For 7 films that contain selenium we calculated the minimum direct gap and ionisation energy with LDA, using Quantum ESPRESSO 7.5. The results are collected in the table below. Before these calculations, all structures had been relaxed with r2SCAN.

```
crystal          crystal structure    film  minimum direct gap (eV)  ionisation energy (eV)
GeSnTeSe(11-20)                R3m  10.5 Å                     0.68                    4.94
Cd2TeSe(100)                P4/nmm   8.3 Å                     0.80                    5.02
Ge2TeSe(010)                    Cm  12.1 Å                     0.90                    5.11
ZnHgTeSe(11-20)                R3m   6.5 Å                     0.87                    5.52
CdSe(110)              zinc blende   8.8 Å                     1.20                    5.90
Mg3Se2S(11-20)                P3m1   4.1 Å                     2.73                    6.29
GeSe2O6(010)                P2_1/c   7.0 Å                     3.36                    7.75
```

The table shows a positive tendency between ionisation energy and minimum direct gap. A higher ionisation energy mostly comes with a larger minimum direct gap. A counterexample: ZnHgTeSe(11-20) (ionisation energy 5.52 eV, minimum direct gap 0.87 eV) and Ge2TeSe(010) (ionisation energy 5.11 eV, minimum direct gap 0.90 eV). The ionisation energy of ZnHgTeSe(11-20) is higher, yet its minimum direct gap is smaller. Group the rows into the 4 crystals that contain tellurium and the rest. The first group has a mean minimum direct gap of 0.81 eV, the second a mean of 2.43 eV. Of the crystals listed, GeSe2O6(010) has the largest minimum direct gap (3.36 eV) and GeSnTeSe(11-20) has the smallest minimum direct gap (0.68 eV).